The following table covers 7 crystals of space group C2/m that contain nitrogen. It shows their calculated band gap and effective hole mass, obtained with PBEsol in FLEUR MaX-R8.1. Keep in mind that the mean atomic mass is fixed by the formula. It is not an outcome of the calculations.

```
crystal,band gap (eV),mean atomic mass (u),hole mass (mₑ)
Sc3InN4,0.930,38.21,0.7
Y2ScInN4,0.870,49.20,0.7
ScGaIn4N6,0.477,54.83,0.6
YSc4InN6,0.731,38.97,0.5
Sc3GaN4,0.499,32.58,0.5
Sc3BiN4,0.570,49.98,0.4
ScBiN2,0.305,70.49,0.4
```

Compare the columns for effective hole mass and band gap. Where the effective hole mass is larger, the band gap is mostly larger too. The tendency does not hold everywhere. Take ScGaIn4N6 and Sc3BiN4. The effective hole mass of ScGaIn4N6 is 0.6 mₑ and that of Sc3BiN4 is 0.4 mₑ, so ScGaIn4N6 has the larger effective hole mass. Even so, the band gap of ScGaIn4N6 is smaller than that of Sc3BiN4, 0.477 eV compared with 0.570 eV. It helps to look at a subset. Among the crystals, 4 contain indium. Their mean band gap is 0.752 eV, against 0.458 eV for the remaining ones.